The table lists the lattice parameter b, product of resistivity and mean free path and Fermi velocity of 6 crystals of space group Immm that contain rhodium, calculated with r2SCAN in the unnamed plane-wave code.

```
crystal  b (Å)  resistivity × mean free path (×10⁻¹⁶ Ω m²)  mean Fermi velocity (×10⁵ m/s)
Cu2Rh    3.634                                        7.43                             3.2
PtRh2    3.844                                        3.46                             4.1
Rh2Ir    3.816                                        4.42                             5.1
Rh2Ru    3.790                                        5.30                             5.2
PdRh2    3.815                                        4.43                             3.2
NiRh2    3.643                                        4.98                             2.8
```

Crystals with a larger product of resistivity and mean free path mostly have a smaller lattice parameter b. Rh2Ru and NiRh2 run against this tendency. The product of resistivity and mean free path is 5.30 ×10⁻¹⁶ Ω m² for Rh2Ru and 4.98 ×10⁻¹⁶ Ω m² for NiRh2, but the lattice parameter b of Rh2Ru, 3.790 Å, is larger than that of NiRh2, 3.643 Å. The lattice parameter b ranges from 3.634 Å for Cu2Rh to 3.844 Å for PtRh2. Along NiRh2 3.643 Å, PdRh2 3.815 Å, PtRh2 3.844 Å, where a single element moves down its group, the lattice parameter b grows at each step.